# Crystals that contain copper and their density, Debye temperature, bulk modulus and elastic constant C11

This table covers 11 crystals that contain copper. It gives their density, Debye temperature, bulk modulus and elastic constant C11, calculated with PBE. The program was VASP 6.6.1.

```
crystal    structure  density (g/cm³)  elastic Debye temperature (K)  bulk modulus (GPa)  C11 (GPa)
CuAgBr2         P3m1              5.1                         129.66                  33       39.4
CuAgBr2          R3m              5.1                         134.24                  32       40.6
NaCu3SO          R3m              3.8                         139.96                  36       41.9
ScCuTe2         P3m1              5.7                         225.15                  55       90.9
ZnCuO2         P-4m2              5.5                         331.63                 127      179.0
InCuO2      P6_3/mmc              6.1                         335.04                 120      162.8
NbCu          P4/mmm              8.6                         336.15                 162      234.1
GaInCu2O4      P-3m1              6.1                         374.65                 130      171.6
AlInCu2O4      P-3m1              5.7                         416.11                 138      183.7
AlCoCu          I4mm              6.9                         472.02                 155      216.2
Al2CoCu      Heusler              5.9                         472.55                 148      184.8
```

- The Debye temperature and the bulk modulus tend to rise together. A higher Debye temperature usually comes with a higher bulk modulus.
- Not every pair fits. For AlInCu2O4 the Debye temperature is 416.11 K and the bulk modulus is 138 GPa. For NbCu they are 336.15 K and 162 GPa. The bulk modulus of AlInCu2O4 is lower, although its Debye temperature is higher.
- The Debye temperature is highest for Al2CoCu, 472.55 K, and lowest for CuAgBr2 (P3m1), 129.66 K.
- Split the table. The 3 crystals that contain aluminium average 453.56 K in Debye temperature. The others average 250.81 K.